## Point defects in crystals that contain gallium and their calculated distance to the site's neighbours and change in volume per atom

Table 1 gives calculated values of distance to the site's neighbours and change in volume per atom for 19 point defects in crystals that contain gallium. The calculations used PBE and were run in VASP 6.6.1.

| crystal | crystal structure | defect | mean distance to neighbours (Å) | change in volume (%) |
|---|---|---|---|---|
| Al2GaP3 | P3m1 | Si-doped, cell of 24 atoms | 2.3175 | -1.081 |
| GaAlSb2 | R3m | 25% Zn | 2.6512 | -0.688 |
| AlGaIn2Sb4 | R3m | Hg-doped, cell of 32 atoms | 2.8111 | -0.388 |
| Al3GaAs3P | R3m | Si-doped, cell of 32 atoms | 2.3668 | -0.361 |
| AlGaAsN | R3m | Si-doped, cell of 28 atoms | 1.7943 | -0.150 |
| Ga2SbAs | R3m | 14.3% Sn | 2.6196 | -0.033 |
| AlGa2PN2 | Cm | 16.7% Zn | 2.1650 | 0.022 |
| Al2GaInSb2As2 | Pm | Cd-doped, +1.2% biaxial strain in the (001) plane, cell of 32 atoms | 2.7422 | 0.741 |
| GaInCu2Se4 | I-4 | Ge-doped, cell of 32 atoms | 2.5909 | 0.916 |
| GaBP2 | R3m | 14.3% Si, +1% biaxial strain in the (0001) plane | 2.3271 | 0.923 |
| AlGa3As2P2 | Pmm2 | 8.33% Cd | 2.5725 | 1.289 |
| Nb3Ga | Pm-3n | Pb-doped, cell of 32 atoms | 2.9983 | 1.594 |
| BaLaGaO4 | P2_12_12_1 | Cd-doped, cell of 28 atoms | 2.1665 | 1.628 |
| AlGaSbP | I2_12_12_1 | 25% Ge | 2.4852 | 1.672 |
| GaAs | zinc blende | Te-doped, cell of 32 atoms | 2.7348 | 2.942 |
| ScAlGaN3 | P3m1 | 5.56% S | 2.4228 | 3.582 |
| AlGa3O6 | Cm | S-doped, cell of 30 atoms | 2.1911 | 4.099 |
| AlGa5Sb5As | Cm | 20% Sn | 2.8219 | 5.140 |
| ScGaN2 | R-3m | 7.14% Si | 2.5512 | 7.548 |

ScGaN2 with 7.14% Si shows the largest change in volume per atom in the table, with 7.548 %. Si-doped Al2GaP3 lies at the other end, with -1.081 %. The change in volume per atom varies without a clear dependence on the distance to the site's neighbours. The distance to the site's neighbours is almost identical for AlGa3As2P2 with 8.33% Cd (2.5725 Å) and ScGaN2 with 7.14% Si (2.5512 Å). The change in volume per atom, by contrast, is 1.289 % for AlGa3As2P2 with 8.33% Cd and 7.548 % for ScGaN2 with 7.14% Si.